# Calculated work function and density of states near the Fermi level for films with (001) faces

The table lists 12 films with (001) faces together with their work function and density of states near the Fermi level. All values were calculated with WC in GPAW 26.7.0. A different method, r2SCAN, was used to relax the structures first.

\begin{tabular}{lrrrr}
\hline
crystal & crystal structure & film & work function (eV) & DOS within 0.2 eV of the Fermi level (states/eV per atom) \\
\hline
AuSnSb(001) & P2\_13 & 10.0 Å & 4.4 & 0.35 \\
TiIrSi2(001) & P2\_1/m & 6.0 Å & 4.9 & 0.84 \\
VC(001) & rock salt & 10.3 Å & 4.3 & 0.57 \\
PdF2(001) & rutile & 8.7 Å & 5.4 & 0.81 \\
VO2(001) & P4\_2/mnm & 7.0 Å & 4.4 & 0.50 \\
AlMoB(001) & Cmcm & 6.2 Å & 4.5 & 0.69 \\
Ti2Cu(001) & I4/mmm & 21.2 Å & 4.0 & 1.19 \\
Mo(001) & bcc & 7.8 Å & 4.0 & 1.39 \\
YAs(001) & rock salt & 5.7 Å & 3.9 & 0.04 \\
MnAl12(001) & Im-3 & 3.7 Å & 4.1 & 0.56 \\
GeC(001) & rock salt & 19.5 Å & 4.5 & 0.39 \\
Ti2AlCu(001) & P2\_1/m & 22.5 Å & 4.2 & 1.08 \\
\hline
\end{tabular}

The highest density of states near the Fermi level in this set belongs to Mo(001), and the lowest density of states near the Fermi level belongs to YAs(001). Their values are 1.39 states/eV per atom and 0.04 states/eV per atom. We find no clear trend connecting work function and density of states near the Fermi level for these crystals. For the density of states near the Fermi level, a mean of 1.04 states/eV per atom holds for the 3 crystals that contain titanium, and a mean of 0.59 states/eV per atom for the others.